## Calculated density and mean nearest-neighbour distance of crystals that contain tungsten

Calculations with SevenNet-0 in SevenNet gave the density and mean nearest-neighbour distance of 19 crystals that contain tungsten. The table shows the results. The mean atomic mass comes from the chemical formula, not from the calculations.

```
crystal     structure  mean atomic mass (u)  density (g/cm³)  mean nearest-neighbour distance (Å)
TaW2             Fmmm                 182.9             18.1                               2.7175
TaW              Cmmm                 182.4             17.7                               2.7983
HfTaW            Imma                 181.1             15.5                               2.8508
W2Mo             Fmmm                 154.5             15.9                               2.7496
TaNb3W4Mo4         Cm                 131.6             13.1                               2.7074
ReWB             Fmmm                 127.0             17.3                               2.3708
Cr2PtW           Ama2                 120.7             14.3                               2.4635
VW               Cmmm                 117.4             13.1                               2.6420
Ru6WMo          P-6m2                 110.8             12.8                               2.6984
Nb4WMo5        P4/mmm                 103.5             10.2                               2.7889
TaWCN              Pm                  97.7             14.8                               2.1783
CuWPb2O6        Fm-3m                  75.8              9.5                               2.1238
CrWN2           P-3m1                  66.0             11.7                               2.1047
CrWCN           I-4m2                  65.5             11.1                               2.1303
La2WMoN6         Pmm2                  64.2              7.3                               2.0093
GaCuW2O8           P2                  52.4              7.7                               1.9212
Cr3WN4          P-6m2                  49.5              9.1                               2.0708
CaWO4        I4_1/amd                  48.0              5.0                               1.9100
WMoO6            P2_1                  47.0              5.4                               1.8314
```

The density ranges from 5.0 g/cm³ for CaWO4 to 18.1 g/cm³ for TaW2. The density tends to follow the mean atomic mass. When the mean atomic mass is higher, the density is mostly higher.

An exception is TaNb3W4Mo4. Its mean atomic mass of 131.6 u is higher than the 97.7 u of TaWCN. Its density of 13.1 g/cm³ is lower than the 14.8 g/cm³ of TaWCN. TaNb3W4Mo4 is less dense than TaWCN, although its atoms are heavier. The reason is that they take up more room: 16.7 Å³ per atom against 11.0 Å³. This is not the only exception. For HfTaW and ReWB, the mean atomic mass is 181.1 u and 127.0 u, so HfTaW has the higher mean atomic mass. The density is 15.5 g/cm³ for HfTaW and 17.3 g/cm³ for ReWB, so the density of HfTaW is lower. The atoms of HfTaW are heavier than those of ReWB. They also take up more room, 19.3 Å³ per atom against 12.2 Å³. This is why HfTaW is still the less dense crystal. Among these crystals, 4 contain oxygen. Their mean density is 6.9 g/cm³. For the rest it is 13.5 g/cm³.